For 9 crystals of three elements, the shear modulus, Poisson's ratio and density of states near the Fermi level were calculated with BEEF-vdW, using VASP. The results are given in the following table.

| crystal | structure | shear modulus (GPa) | Poisson's ratio | DOS within 0.2 eV of the Fermi level (states/eV per atom) |
|---|---|---|---|---|
| TaCuRu2 | Heusler | 75.55 | 0.35 | 1.3 |
| Y3ScO | Pm-3m | 23.92 | 0.34 | 1.3 |
| ZnFeCo2 | Heusler | 66.69 | 0.32 | 0.8 |
| Y3InO | Pm-3m | 46.19 | 0.26 | 0.6 |
| CuPd2Ge | Heusler | 17.86 | 0.43 | 0.5 |
| InFeCo2 | Heusler | 61.69 | 0.32 | 0.4 |
| RuSiO4 | Cmmm | 127.31 | 0.28 | 0.4 |
| Hf3CuN4 | Pm-3m | 138.69 | 0.26 | 0.3 |
| MgHf3N4 | Pm-3m | 179.18 | 0.21 | 0.2 |

In general, the density of states near the Fermi level is higher where the Poisson's ratio is higher. Compared with Y3InO, InFeCo2 has a higher Poisson's ratio, 0.32 against 0.26. Its density of states near the Fermi level, however, is lower: 0.4 states/eV per atom against 0.6 states/eV per atom.